Listed below are 9 crystals of four elements with their bulk modulus, Poisson's ratio and elastic constant C44, all calculated with PET-OMat-S in UPET.

```json
[
  {"crystal": "TiAlCN (P4/mmm)", "bulk modulus (GPa)": 244, "Poisson's ratio": 0.253, "C44 (GPa)": 141.9},
  {"crystal": "YAlInN3 (P3m1)", "bulk modulus (GPa)": 171, "Poisson's ratio": 0.295, "C44 (GPa)": 86.3},
  {"crystal": "Fe2Ni2Pd5Si (P4/mmm)", "bulk modulus (GPa)": 155, "Poisson's ratio": 0.339, "C44 (GPa)": 81.8},
  {"crystal": "AlGa2As2P (I-4m2)", "bulk modulus (GPa)": 66, "Poisson's ratio": 0.243, "C44 (GPa)": 52.1},
  {"crystal": "Co2NiRuSi8 (R3m)", "bulk modulus (GPa)": 150, "Poisson's ratio": 0.359, "C44 (GPa)": 53.3},
  {"crystal": "TiTaAlRu (P4mm)", "bulk modulus (GPa)": 155, "Poisson's ratio": 0.317, "C44 (GPa)": 80.2},
  {"crystal": "MnWSeS (P3m1)", "bulk modulus (GPa)": 93, "Poisson's ratio": 0.292, "C44 (GPa)": 48.3},
  {"crystal": "TiTaAlW (P4mm)", "bulk modulus (GPa)": 166, "Poisson's ratio": 0.291, "C44 (GPa)": 90.3},
  {"crystal": "In3Ni6CuAg2 (P-6m2)", "bulk modulus (GPa)": 108, "Poisson's ratio": 0.352, "C44 (GPa)": 34.9}
]
```

At 141.9 GPa, the elastic constant C44 of TiAlCN is the highest listed. In3Ni6CuAg2 sits at the other end with 34.9 GPa. Sorting by elastic constant C44 shows a tendency: the higher the elastic constant C44, the higher the bulk modulus, with some departures. Consider AlGa2As2P and In3Ni6CuAg2. Although the elastic constant C44 of AlGa2As2P is higher (52.1 GPa against 34.9 GPa), its bulk modulus is lower: 66 GPa against 108 GPa. Mean elastic constant C44: 104.1 GPa for the 3 crystals that contain titanium, 59.4 GPa for the others.